Values of formation energy and maximum zone-centre phonon frequency without LO shift for 12 crystals of space group P4mm that contain germanium. They were calculated in SevenNet with SevenNet-0.

| crystal | formation energy (eV/atom) | max. phonon at Γ, no LO shift (cm⁻¹) |
|---|---|---|
| LiScZn4Ge4 | −0.1628 | 284 |
| HfTi2Ge3O9 | −2.2586 | 971 |
| CoNiSiGe | −0.3296 | 390 |
| CoNi3Si2Ge2 | −0.3245 | 395 |
| NiIrSiGe | −0.4071 | 264 |
| ZrHfGe2O6 | −2.3230 | 790 |
| CoRuSiGe | −0.3316 | 340 |
| ZrTiGe2O6 | −2.2363 | 881 |
| NiRuSiGe | −0.3139 | 363 |
| Li2Be2GeS | −0.4443 | 401 |
| LiYZn4Ge4 | −0.2341 | 252 |
| NiPdSiGe | −0.3433 | 278 |

For maximum zone-centre phonon frequency without LO shift, the top value is 971 cm⁻¹, for HfTi2Ge3O9. The bottom value is 252 cm⁻¹, for LiYZn4Ge4. A higher maximum zone-centre phonon frequency without LO shift mostly goes with a lower formation energy in this table. Compare CoNi3Si2Ge2 with NiIrSiGe. CoNi3Si2Ge2 has the higher maximum zone-centre phonon frequency without LO shift (395 cm⁻¹ against 264 cm⁻¹), but its formation energy is higher (−0.3245 eV/atom against −0.4071 eV/atom). The 3 crystals that contain oxygen have a mean maximum zone-centre phonon frequency without LO shift of 881 cm⁻¹. The others have a mean maximum zone-centre phonon frequency without LO shift of 330 cm⁻¹.